Crystals that contain manganese: band gap on the k-point mesh and net spin moment per atom from calculation

We calculated the band gap on the k-point mesh and net spin moment per atom of 13 crystals that contain manganese using r2SCAN as implemented in VASP. The table below collects the values. The structures used here had first been relaxed with PBE+U. A gap below 0.1 eV counts as zero. The average atomic mass came from the formula alone, not from the calculations.

```
crystal      structure  gap on the k-point mesh (eV)  mean atomic mass (u)  net moment per atom (μB)
CsLaMnO4        P4/nmm                          0.00                 55.82                      0.43
BaLa2Mn2O7        Cmcm                          0.00                 53.08                      0.67
Cs2KMn2F7       I4/mmm                          3.59                 45.65                      0.00
Rb2KMn2O4         Cmcm                          0.00                 42.66                      0.78
Mn2InO4         spinel                          0.00                 41.24                      1.29
BaMnGe2O7         Cmcm                          0.96                 40.87                      0.00
Rb2KMnF6        I4/mmm                          0.95                 37.90                      0.40
Rb2Mn3AgF12       R-3m                          0.14                 37.31                      0.67
VMn3Ga2O8         C2/m                          0.00                 34.51                      0.26
TiMnZnO4        P4_122                          0.89                 33.17                      0.00
K2MnO2            Ibam                          1.28                 33.03                      0.00
V2Mn4O9          P-3c1                          0.63                 31.04                      0.00
K2NaMn2O4         Fddd                          0.00                 30.56                      1.00
```

Broadly, the crystals with the larger band gaps on the k-point mesh were those with the smaller net spin moments per atom. Not every pair followed this tendency. Rb2Mn3AgF12 had the larger band gap on the k-point mesh (0.14 eV against 0.00 eV for VMn3Ga2O8), yet its net spin moment per atom was larger: 0.67 μB against 0.26 μB.

The calculations left open whether all of these crystals could be made. A few existed only as predictions on paper.